## On the lattice parameter c, band gap and mean nearest-neighbour distance of crystals of space group P31m

The following table gives calculated values of the lattice parameter c, band gap and mean nearest-neighbour distance for 6 crystals of space group P31m. All calculations were carried out with PBEsol in SIESTA. It should be kept in mind that some of these crystals existed only on paper, and calculations of this kind did not establish whether each could be made.

| crystal | c (Å) | band gap (eV) | mean nearest-neighbour distance (Å) |
|---|---|---|---|
| Si5GeC6 | 5.1136 | 2.21 | 1.899 |
| Si5PbC6 | 5.2395 | 2.01 | 1.920 |
| Mg3Si2GeSb6 | 7.4521 | 0.00 | 2.635 |
| Na2SO | 4.7284 | 0.92 | 2.050 |
| Mn3Co3SO5 | 5.0688 | 0.00 | 2.007 |
| Mg3Si2GeAs6 | 6.8515 | 0.00 | 2.414 |

Crystals with a larger mean nearest-neighbour distance tended to have a smaller band gap. An exception was found in Na2SO and Mn3Co3SO5. Although the mean nearest-neighbour distance was larger for Na2SO (2.050 Å) than for Mn3Co3SO5 (2.007 Å), the band gap of Na2SO was larger: 0.92 eV against 0.00 eV.